Crystals of space group P31m: density and mean nearest-neighbour distance

I ran SevenNet-l3i5 calculations in SevenNet 0.13.0 on 6 crystals of space group P31m to get their density and mean nearest-neighbour distance. The table gives the results. I did not calculate the mean atomic mass. It comes from the chemical formula alone.

\begin{tabular}{lrrr}
\hline
crystal & mean atomic mass (u) & density (g/cm³) & mean nearest-neighbour distance (Å) \\
\hline
Al6AsN5 & 26 & 3.49 & 1.957 \\
Cs3As5O9 & 54 & 3.69 & 2.000 \\
Mg3Cd3Te2SeS3 & 70 & 4.05 & 2.566 \\
Si6GeSn5 & 70 & 4.24 & 2.556 \\
Tl3As5O9 & 67 & 4.89 & 1.923 \\
Cd6Te5Se & 116 & 5.44 & 2.801 \\
\hline
\end{tabular}

The highest density here belongs to Cd6Te5Se, at 5.44 g/cm³. At the other end is Al6AsN5, with 3.49 g/cm³. There is a tendency for the density to be higher in crystals whose mean atomic mass is higher, but it does not hold for every pair.

Compare Mg3Cd3Te2SeS3 with Tl3As5O9: the first has the higher mean atomic mass (70 u against 67 u) and still the lower density (4.05 g/cm³ against 4.89 g/cm³). Mg3Cd3Te2SeS3 has the heavier atoms of the two and is still less dense than Tl3As5O9. The reason is that its atoms take up more room: 28.73 Å³ per atom against 22.59 Å³.